This table gives calculated values of the maximum atomic spin moment and outward shift of the neighbours for 19 point defects in crystals that contain cobalt. The calculations used PBEsol and were carried out in Quantum ESPRESSO.

| crystal | crystal structure | defect | max. spin moment of an atom (μB) | mean outward shift of neighbours (Å) |
|---|---|---|---|---|
| NbCo3 | Cu3Au type | Co-on-Nb antisite, cell of 32 atoms | 1.99 | -0.068 |
| CoPt | P4/mmm | Pt-on-Co antisite, cell of 32 atoms | 1.98 | 0.043 |
| Al4Co3Ir | P4/mmm | Al-on-Co antisite (site 3 of 3), cell of 32 atoms | 0.12 | 0.100 |
| Al3CoCu2 | P4/mmm | Cu vacancy, cell of 23 atoms | 0.57 | -0.040 |
| CaCo2P2 | I4/mmm | P-on-Co antisite, cell of 25 atoms | 0.57 | 0.160 |
| ZrCo2Si2 | I4/mmm | Si-on-Zr antisite, cell of 25 atoms | 0.13 | 0.001 |
| AlFeCo2 | Heusler | Al vacancy, cell of 31 atoms | 2.72 | -0.069 |
| AlCo | R-3m | Co vacancy, cell of 31 atoms | 0.80 | 0.033 |
| Co2GeO4 | spinel | Co-on-Ge antisite, cell of 28 atoms | 2.50 | 0.072 |
| Zn11Co2 | I-43m | Co-on-Zn antisite (site 1 of 3), cell of 26 atoms | 0.91 | -0.059 |
| Fe3Co2Ni | P4/mmm | Ni vacancy, cell of 23 atoms | 2.76 | -0.046 |
| Fe7Co | I4/mmm | Co vacancy, −2.4% biaxial strain in the (001) plane, cell of 31 atoms | 2.41 | -0.068 |
| NaCoO2 | R-3m | Co vacancy, cell of 27 atoms | 0.35 | 0.213 |
| CoNiCu | I4mm | Co vacancy, cell of 26 atoms | 1.76 | -0.015 |
| Mn2Co21B6 | Fm-3m | Mn-on-Co antisite (14-fold site), cell of 29 atoms | 2.34 | 0.042 |
| V2CoO6 | C2/m | V vacancy, cell of 26 atoms | 2.42 | 0.241 |
| Co | fcc | Co vacancy, cell of 26 atoms | 1.76 | -0.005 |
| VAlFeCo | F-43m | Co vacancy, cell of 31 atoms | 0.58 | -0.079 |
| CoNi3Pd4 | R-3m | Ni-on-Co antisite, cell of 32 atoms | 2.07 | 0.008 |

Within this table, the maximum atomic spin moment and the outward shift of the neighbours show no clear relation to each other. Of all the entries, the V vacancy in V2CoO6 shows the largest outward shift of the neighbours (0.241 Å), while the Co vacancy in VAlFeCo shows the smallest outward shift of the neighbours (-0.079 Å).